This file covers 12 crystals that contain hafnium. Their minimum direct gap, effective electron mass and mean nearest-neighbour distance are results of calculations with LDA in VASP, not measured values.

```
crystal           structure  minimum direct gap (eV)  electron mass (mₑ)  mean nearest-neighbour distance (Å)
ZrHfNi2Sn2              R3m                    0.905                0.50                               2.5890
HfPtSn         half-Heusler                    1.851                0.75                               2.7153
MgHfO3                 P4mm                    2.237                0.39                               1.9977
Sr2HfTiO6              P4mm                    2.622                0.60                               2.0693
Zr2HfTiO8              C222                    2.997                0.78                               1.9908
SrZrHfPbO6            F-43m                    3.176                0.36                               2.2084
Ba4Zr3HfO12           Im-3m                    3.270                0.46                               2.2437
Ca2ZrHfO6            P4/mmm                    3.625                0.49                               2.1867
Sr2ZrHfO6              Amm2                    3.765                0.65                               2.1359
ZrHf2Si2SnO12            C2                    3.843                0.90                               1.7533
Hf3SnO8                P3m1                    3.874                1.07                               1.9174
HfSiGeO6                 P2                    4.500                0.61                               1.6853
```

In general, a larger minimum direct gap is accompanied by a smaller mean nearest-neighbour distance, with some exceptions. Ba4Zr3HfO12 and MgHfO3 run against the tendency: with a minimum direct gap of 3.270 eV against 2.237 eV, Ba4Zr3HfO12 has the larger minimum direct gap, whereas its mean nearest-neighbour distance, 2.2437 Å against 1.9977 Å, is larger. A second departure from the tendency appears in the comparison of Ca2ZrHfO6 with Zr2HfTiO8. Here Ca2ZrHfO6 has the larger minimum direct gap (3.625 eV versus 2.997 eV), whereas its mean nearest-neighbour distance, 2.1867 Å, is larger than the 1.9908 Å computed for Zr2HfTiO8. Within the table, the mean nearest-neighbour distance is largest for HfPtSn, at 2.7153 Å, and smallest for HfSiGeO6, at 1.6853 Å.